This section looks at 11 crystals that contain titanium. For each of them, the mean nearest-neighbour distance and formation energy were calculated with PBE, using GPAW.

\begin{tabular}{lrr}
\hline
crystal & mean nearest-neighbour distance (Å) & formation energy (eV/atom) \\
\hline
BaSrHfTiO6 (I-4) & 2.1611 & -3.1877 \\
MgTi2PbO6 (I4mm) & 1.9398 & -2.5140 \\
TiTl2AgF6 (Fm-3m) & 2.2469 & -2.2391 \\
Ti2CdGeO6 (R3) & 1.9708 & -2.2110 \\
Ti3Ta2VN6 (Amm2) & 2.1319 & -1.3128 \\
TiTa4WC6 (C2/m) & 2.2064 & -0.5955 \\
TiNbSi2Ge2 (C2) & 2.5999 & -0.4470 \\
TiNb2C (P6\_3/mmc) & 2.3875 & -0.3277 \\
Ti6GaSn (P-6m2) & 2.8824 & -0.2956 \\
TiTaIr4 (F-43m) & 2.7169 & -0.2898 \\
TiNiW2Ge8 (Pm) & 2.5722 & -0.0515 \\
\hline
\end{tabular}

The mean nearest-neighbour distance ranges from 1.9398 Å for MgTi2PbO6 up to 2.8824 Å for Ti6GaSn. When the crystals are compared, those with a higher formation energy usually also show a larger mean nearest-neighbour distance, though there may be exceptions.

Ti2CdGeO6 departs from this tendency: its formation energy is higher than that of BaSrHfTiO6 (-2.2110 eV/atom against -3.1877 eV/atom), yet its mean nearest-neighbour distance is smaller (1.9708 Å against 2.1611 Å). The same kind of deviation appears for Ti3Ta2VN6 and TiTl2AgF6. The formation energy of Ti3Ta2VN6 is higher (-1.3128 eV/atom against -2.2391 eV/atom), while its mean nearest-neighbour distance, 2.1319 Å, is smaller than the value of 2.2469 Å for TiTl2AgF6.